Crystals that contain silicon, density and effective electron mass

Table of density and effective electron mass, calculated with PBE+D3 in CP2K, covering 9 crystals that contain silicon.

| crystal | structure | density (g/cm³) | electron mass (mₑ) |
|---|---|---|---|
| SiGeSn2O8 | P1 | 3.6 | 0.580 |
| SiGeO4 | Cmmm | 5.1 | 0.313 |
| MgSiO3 | Imm2 | 3.8 | 0.358 |
| SnSiO4 | C2 | 3.3 | 0.647 |
| SnSiO4 | F-43m | 2.6 | 0.449 |
| In2Si2O7 | C2/m | 4.9 | 0.354 |
| ZnSiN2 | R3m | 4.7 | 0.244 |
| Si5SnC6 | P3m1 | 4.1 | 0.430 |
| Si7SnC8 | P3m1 | 3.9 | 0.386 |

The highest density in the table is that of SiGeO4 (5.1 g/cm³), the lowest that of SnSiO4 (F-43m) (2.6 g/cm³). In crystals whose effective electron mass is larger, the density is mostly lower. The trend fails for Si5SnC6 and MgSiO3. Although the effective electron mass of Si5SnC6 is larger (0.430 mₑ, against 0.358 mₑ), its density is higher, at 4.1 g/cm³ against 3.8 g/cm³. The effective electron mass hardly differs between MgSiO3 (0.358 mₑ) and In2Si2O7 (0.354 mₑ), yet the density does: 3.8 g/cm³ against 4.9 g/cm³. The 5 crystals that contain tin have a mean density of 3.5 g/cm³, the others one of 4.6 g/cm³.